# Calculated values of density of states near the Fermi level and maximum atomic spin moment, crystals of two elements

The following 7 crystals of two elements were calculated with PBE in FLEUR. The table gives their density of states near the Fermi level and maximum atomic spin moment. The crystal structures were relaxed with PBEsol before these calculations. Unlike the other columns, the mean atomic mass follows from the formula alone.

\begin{tabular}{lrrr}
\hline
crystal & DOS within 0.2 eV of the Fermi level (states/eV per atom) & max. spin moment of an atom (μB) & mean atomic mass (u) \\
\hline
Co3W (P6\_3/mmc) & 0.74 & 0.307 & 90.2 \\
Fe3Si (Cu3Au type) & 0.79 & 2.104 & 48.9 \\
Fe2Pt (P-3m1) & 1.07 & 2.797 & 102.3 \\
Ti3Ga (Fm-3m) & 1.16 & 0.903 & 53.3 \\
CaNi5 (P6/mmm) & 1.18 & 0.477 & 55.6 \\
CuRh (WC type) & 1.31 & 0.252 & 83.2 \\
Co2Ru (CdI2 type) & 1.40 & 1.418 & 73.0 \\
\hline
\end{tabular}

Of the crystals in the table, Fe2Pt has the largest maximum atomic spin moment, at 2.797 μB, and CuRh has the smallest maximum atomic spin moment, at 0.252 μB. The data give no clear connection between maximum atomic spin moment and density of states near the Fermi level.